## Elemental crystals: density of states near the Fermi level, Fermi velocity and mean nearest-neighbour distance

Below are density of states near the Fermi level, Fermi velocity and mean nearest-neighbour distance of 13 elemental crystals. We calculated them with Quantum ESPRESSO at the LDA level.

```
crystal        DOS within 0.2 eV of the Fermi level (states/eV per atom)  mean Fermi velocity (×10⁵ m/s)  mean nearest-neighbour distance (Å)
Fe (hcp)                                                             1.1                            3.95                                2.356
Co (fcc)                                                             1.1                            3.85                                2.423
Ge (I4_1/amd)                                                        0.4                           13.66                                2.632
Ir (R-3m)                                                            1.0                            5.54                                2.686
Ag (bcc)                                                             0.3                           13.94                                2.758
Al (bcc)                                                             0.4                           16.18                                2.764
Ti (fcc)                                                             1.6                            3.77                                2.831
Ta (hcp)                                                             1.2                            5.41                                2.838
In (I4_1/amd)                                                        0.5                           13.41                                2.980
Hf (hcp)                                                             0.8                            3.42                                3.061
Mg (R-3m)                                                            0.4                           10.33                                3.125
Sn (bcc)                                                             0.6                           15.14                                3.204
La (fcc)                                                             1.7                            4.94                                3.579
```

On the whole, the Fermi velocity is lower in crystals whose density of states near the Fermi level is higher. The tendency does not hold for Ta compared with Hf. Ta has the higher density of states near the Fermi level, 1.2 states/eV per atom against 0.8 states/eV per atom. Its Fermi velocity of 5.41 ×10⁵ m/s is still higher than the 3.42 ×10⁵ m/s of Hf. Sn and Mg are another exception. Sn has the higher density of states near the Fermi level, with 0.6 states/eV per atom against 0.4 states/eV per atom. Yet its Fermi velocity is higher, with 15.14 ×10⁵ m/s against 10.33 ×10⁵ m/s. The highest Fermi velocity in the table belongs to Al, at 16.18 ×10⁵ m/s. The lowest belongs to Hf, at 3.42 ×10⁵ m/s.